## A table of density of states near the Fermi level, lattice parameter c and density for crystals of space group Fmmm

Calculated density of states near the Fermi level, lattice parameter c and density are given for 12 crystals of space group Fmmm, using r2SCAN+SOC as implemented in the unnamed code.

```
crystal,DOS within 0.2 eV of the Fermi level (states/eV per atom),c (Å),density (g/cm³)
TiMoSi,0.784,8.595,6.4
TaMoSi,0.752,8.601,11.1
TaNbSi,0.515,8.747,10.3
HfMoSi,0.656,8.972,10.4
HfTaSi,0.545,9.074,12.6
ZrMoSi,0.669,9.076,7.3
ZrTaSi,0.528,9.162,9.6
VW2Si6,0.296,13.500,8.2
TaW2,0.434,13.564,18.4
W2MoSi6,0.067,13.611,8.7
TaW2Si6,0.246,13.704,9.6
NbW2Si6,0.257,13.710,8.4
```

We find the lowest density for TiMoSi, 6.4 g/cm³, and the highest for TaW2, 18.4 g/cm³. The tabulated values show no consistent link between density and lattice parameter c. A mean density of 11.9 g/cm³ is found for the 6 crystals that contain tantalum. The remaining crystals average 8.2 g/cm³.